The table below lists the band gap and formation energy of 13 crystals of space group Cm that contain boron, calculated with PBE in CP2K. The mean atomic mass is not a result of the calculations. It follows directly from the formula.

```
crystal      band gap (eV)  mean atomic mass (u)  formation energy (eV/atom)
AlInB4N6             0.000                  22.4                      -0.591
Ga2InBN4             1.079                  40.1                      -0.198
Al4GaBAs6            0.265                  53.2                      -0.290
AlInB10As12          0.287                  47.9                       0.126
Sc3GaB2N6            2.364                  25.9                      -1.036
B4PN3                1.565                  14.5                      -0.567
Al2InBN4             1.727                  29.5                      -0.663
Ga2B3P2N3            1.165                  27.6                      -0.325
Al3GaB2N6            4.025                  21.4                      -0.990
ScAl2GaB2N6          2.745                  22.9                      -0.969
Ga2B3As2N3           0.548                  36.4                      -0.126
Fe4NiPd3B8           0.000                  43.0                      -0.169
Al5BP3N3             0.000                  23.4                      -0.513
```

There is a general tendency for the formation energy to be higher in crystals whose mean atomic mass is higher, with some departures. Compare Sc3GaB2N6 with B4PN3. The mean atomic mass is 25.9 u for Sc3GaB2N6 and 14.5 u for B4PN3, so it is higher for Sc3GaB2N6, yet the formation energy of Sc3GaB2N6, -1.036 eV/atom, is lower than the -0.567 eV/atom of B4PN3. A comparison of Al4GaBAs6 with Ga2B3As2N3 also runs against the trend. With 53.2 u against 36.4 u, Al4GaBAs6 has the higher mean atomic mass, but its formation energy of -0.290 eV/atom is lower than that of Ga2B3As2N3, which is -0.126 eV/atom.